### Density, mean nearest-neighbour distance and band gap, calculated for crystals that contain magnesium

Calculated with r2SCAN+D3(BJ)-ATM in the unnamed code, the density, mean nearest-neighbour distance and band gap of 13 crystals that contain magnesium are listed here. Mean atomic masses come from the formulas, not from the calculations.

| crystal | density (g/cm³) | mean nearest-neighbour distance (Å) | mean atomic mass (u) | band gap (eV) |
|---|---|---|---|---|
| CsMgF3 (cubic perovskite) | 4.9 | 2.26 | 42.8 | 8.1 |
| MgTi2O5 (Cmcm) | 3.7 | 1.88 | 25.0 | 3.3 |
| Mg2Cd2HgSe5 (C2) | 5.2 | 2.59 | 86.9 | 1.5 |
| MgCdSi2P4 (I-4) | 3.2 | 2.32 | 39.6 | 1.7 |
| MgSiP2 (I-42d) | 2.3 | 2.32 | 28.6 | 1.6 |
| MgGeBi2 (I-42d) | 6.3 | 2.77 | 128.7 | 0.0 |
| MgSnO3 (R-3) | 5.7 | 2.03 | 38.2 | 3.6 |
| MgH2 (rutile) | 1.5 | 1.92 | 8.8 | 4.4 |
| MgTaPt2 (P4/mmm) | 15.7 | 2.78 | 148.9 | 0.0 |
| MgCdCl4 (C2/m) | 3.3 | 2.54 | 46.4 | 4.7 |
| MgSnO2 (P4_2mc) | 4.3 | 2.04 | 43.8 | 1.3 |
| MgCdSe2 (I-42d) | 4.5 | 2.58 | 73.7 | 2.2 |
| MgHg2SeS2 (P3m1) | 6.1 | 2.53 | 94.8 | 0.3 |

Crystals with a larger mean nearest-neighbour distance mostly have a higher mean atomic mass as well. The tendency fails for MgSiP2 and MgSnO2: mean nearest-neighbour distance 2.32 Å against 2.04 Å, mean atomic mass 28.6 u against 43.8 u. The crystal with the larger mean nearest-neighbour distance, MgSiP2, has the lower mean atomic mass. MgTaPt2 has the largest mean nearest-neighbour distance in the table, 2.78 Å. The smallest belongs to MgTi2O5, with 1.88 Å.